### The volume per atom and density of crystals that contain silicon

For 8 crystals that contain silicon, the following table gives the volume per atom and density as calculated with PET-OMAD-S in UPET 0.3.1. We did not calculate the mean atomic mass. It is simply worked out from the chemical formula.

```
crystal       structure  volume per atom (Å³)  density (g/cm³)  mean atomic mass (u)
IrSi        zinc blende                  18.6             9.85                   110
MoSiC              I4mm                  11.6             6.47                    45
Si3Ge2PbC2         Cmm2                  16.9             5.67                    58
Ba2Si3Ge           Imm2                  25.3             4.72                    72
BaSi2             P-3m1                  24.6             4.36                    64
BeSiN2            I-42d                   8.3             3.24                    16
SiO2             P2_1/c                  13.1             2.54                    20
Si7C               Pmm2                  17.1             2.53                    26
```

As a rule of thumb, the mean atomic mass tends to be higher where the density is higher. There are exceptions. MoSiC goes against this: its density is higher than that of Ba2Si3Ge (6.47 g/cm³ against 4.72 g/cm³), yet its mean atomic mass is lower (45 u against 72 u). Although the atoms of Ba2Si3Ge are heavier than those of MoSiC, Ba2Si3Ge is the less dense of the two. This is because each atom occupies more space, 25.3 Å³ compared with 11.6 Å³. Density is mean atomic mass over volume per atom, so the volume wins out here. The density ranges from 2.53 g/cm³ for Si7C up to 9.85 g/cm³ for IrSi.